### Crystals that contain cadmium: band gaps

The band gaps shown here were obtained from LDA calculations in GPAW for 17 crystals that contain cadmium. The atomic positions and cell shapes came from an earlier relaxation with PBE+D3(BJ). The mean atomic mass was not calculated in the runs. It was worked out from the chemical formula.

| crystal | structure | band gap (eV) | mean atomic mass (u) |
|---|---|---|---|
| CdHg3I8 | P-42m | 1.1 | 144.12 |
| MgCdSn2O4 | Pm | 0.5 | 54.77 |
| CdCl2 | fluorite | 1.2 | 61.10 |
| TiCdCl6 | C2 | 1.8 | 46.62 |
| CdSCl | P2_1/m | 0.0 | 59.97 |
| CdSnBr6 | R3 | 1.6 | 88.82 |
| CdI2 | P3m1 | 2.1 | 122.07 |
| CdS | rock salt | 0.0 | 72.23 |
| Cd2AsPTe6 | P31m | 0.0 | 109.63 |
| ZnCdCl4 | C2/m | 3.3 | 53.27 |
| CdS | zinc blende | 0.9 | 72.23 |
| TiCdCl2O2 | Pmm2 | 2.1 | 43.86 |
| Zr2Cd2P3Cl3 | C2/m | 0.7 | 60.65 |
| Ca2CdSnF8 | P4mm | 2.0 | 38.60 |
| HfCdBr6 | R3 | 2.6 | 96.29 |
| CdCl2 | P-4m2 | 2.6 | 61.10 |
| MgCd2Sn3O6 | P4mm | 0.5 | 58.44 |

Within this set of crystals, mean atomic mass and band gap showed no clear connection. CdSCl and CdCl2 (P-4m2) had almost the same mean atomic mass (59.97 u and 61.10 u), but their band gap differed clearly, at 0.0 eV and 2.6 eV.